We consider here 11 crystals with the half-Heusler structure that contain antimony, whose linear thermal expansion coefficient at 300 K and density were computed with PET-OMAD-S in UPET and are listed in the table that follows.

| crystal | linear thermal expansion at 300 K (×10⁻⁶/K) | density (g/cm³) |
|---|---|---|
| TiIrSb | 2.36 | 10.5 |
| NbRuSb | 6.82 | 9.1 |
| NbCoSb | 11.57 | 8.8 |
| InNiSb | 15.10 | 8.2 |
| TiRhSb | 8.81 | 8.1 |
| VFeSb | 9.10 | 8.1 |
| CaAuSb | 15.57 | 7.9 |
| YNiSb | 10.64 | 7.3 |
| MgPdSb | 13.72 | 6.8 |
| MgAgSb | 20.02 | 6.2 |
| LiMgSb | 16.26 | 3.5 |

The density and the linear thermal expansion coefficient at 300 K broadly move in opposite directions: where the one is higher, the other is usually smaller. Compare InNiSb with YNiSb. With 8.2 g/cm³ against 7.3 g/cm³, InNiSb has a higher density, yet its linear thermal expansion coefficient at 300 K of 15.10 ×10⁻⁶/K is larger than the 10.64 ×10⁻⁶/K of YNiSb. The extremes of linear thermal expansion coefficient at 300 K are found in MgAgSb (20.02 ×10⁻⁶/K) and TiIrSb (2.36 ×10⁻⁶/K). The 3 crystals that contain magnesium have a mean linear thermal expansion coefficient at 300 K of 16.67 ×10⁻⁶/K, the remainder one of 10.00 ×10⁻⁶/K.